The values below were calculated, not measured. They cover mean nearest-neighbour distance, maximum zone-centre phonon frequency without LO shift, formation energy and minimum optical phonon frequency for 18 crystals that contain molybdenum and were obtained with PET-OMat-S in UPET 0.3.1.

```
crystal        structure  mean nearest-neighbour distance (Å)  max. phonon at Γ, no LO shift (cm⁻¹)  formation energy (eV/atom)  min. optical phonon at Γ (cm⁻¹)
TiMoH                 Cm                                1.864                                  1770                       -0.13                           178.22
MnMoB8              P2/m                                1.832                                   943                       -0.18                           148.22
CrW2MoN4              Cm                                2.113                                   640                       -0.40                            93.66
ZrMo3N4             C2/m                                2.098                                   612                       -0.62                            55.69
W3Mo2N5               Cm                                2.168                                   567                       -0.29                           110.71
HfMo2N              Cmmm                                2.145                                   550                       -0.50                            90.23
Ni2Mo           P6_3/mmc                                2.450                                   417                       -0.02                            79.72
V2NiMoSi2            R3m                                2.435                                   393                       -0.11                           117.00
TaCo2Ru2Mo          Imm2                                2.560                                   346                        0.00                           -87.39
TiAlCoMo           F-43m                                2.650                                   327                       -0.02                           108.05
ZrHfWMo3             R3m                                2.838                                   323                       -0.14                           126.10
TiCoRuMo            Pmmm                                2.643                                   286                       -0.12                            81.68
NiRuMo6             Pm-3                                2.518                                   274                        0.04                           129.26
Co2NiMo2          I4/mmm                                2.528                                   265                        0.13                            83.73
NbW2Mo3             Cmm2                                2.736                                   247                       -0.03                            66.80
WMoSi       half-Heusler                                2.590                                   243                        0.54                           179.35
Ta2Mo3              R-3m                                2.750                                   237                       -0.16                           147.57
Cr2MoPb6            C222                                3.010                                   126                        0.63                           -42.70
```

On the whole, a higher formation energy went with a lower maximum zone-centre phonon frequency without LO shift in this table. The comparison of TaCo2Ru2Mo with Ta2Mo3 ran the other way. With 0.00 eV/atom against -0.16 eV/atom, TaCo2Ru2Mo had the higher formation energy, yet its maximum zone-centre phonon frequency without LO shift of 346 cm⁻¹ was higher than the 237 cm⁻¹ of Ta2Mo3.

Phonon frequencies below zero in this table were imaginary frequencies written with a minus sign. They indicated that the structure, in the form computed, was not stable.